Elastic constant C33 and band gap in a set of crystals of space group I-42d

The table lists the elastic constant C33 and band gap of 12 crystals of space group I-42d, calculated with LDA in SIESTA.

| crystal | C33 (GPa) | band gap (eV) |
|---|---|---|
| SiS2 | 66.8 | 2.3 |
| GaAuTe2 | 72.7 | 0.0 |
| NaAlTe2 | 19.0 | 2.2 |
| NaGaSe2 | 26.8 | 1.7 |
| TlCuTe2 | 62.8 | 0.0 |
| MgCdTe2 | 54.4 | 1.6 |
| MgCdS2 | 85.0 | 2.3 |
| AlAuTe2 | 75.2 | 0.4 |
| NaAlSe2 | 25.8 | 2.6 |
| AgGaS2 | 88.0 | 1.1 |
| ZnSnAs2 | 94.1 | 0.0 |
| CO2 | 321.9 | 7.5 |

No clear connection between the elastic constant C33 and the band gap can be seen in this table.